Calculated surface energy, work function, density of states near the Fermi level and mean nearest-neighbour distance are given for 9 films with (111) faces. The calculations used PBEsol and were run in GPAW.

```
crystal     crystal structure    film  surface energy (J/m²)  work function (eV)  DOS within 0.2 eV of the Fermi level (states/eV per atom)  mean nearest-neighbour distance (Å)
Ag(111)                   fcc  14.0 Å                   0.99                 4.6                                                      0.279                                2.853
Cu(111)                   fcc  12.4 Å                   1.59                 5.0                                                      0.313                                2.522
Al2Au(111)       antifluorite  17.3 Å                   1.21                 4.4                                                      0.414                                2.590
CoSi2(111)           fluorite  12.3 Å                   1.74                 5.1                                                      0.521                                2.288
LaIn3(111)         Cu3Au type   5.4 Å                   0.84                 3.5                                                      0.528                                3.035
SrBi3(111)         Cu3Au type  11.5 Å                   0.47                 3.7                                                      0.673                                3.384
W(111)                  Pm-3n   5.5 Å                   3.85                 4.4                                                      1.063                                2.592
Mo(111)                   bcc   5.4 Å                   3.43                 4.1                                                      1.273                                2.510
TaCo3(111)         Cu3Au type  10.4 Å                   3.10                 5.0                                                      1.406                                2.497
```

Crystals with a larger mean nearest-neighbour distance tend to have a lower surface energy, though not in every case. A counterexample is W(111) against CoSi2(111): its mean nearest-neighbour distance is larger (2.592 Å against 2.288 Å), but its surface energy of 3.85 J/m² is higher than the 1.74 J/m² of CoSi2(111). The surface energy ranges from 0.47 J/m² for SrBi3(111) to 3.85 J/m² for W(111).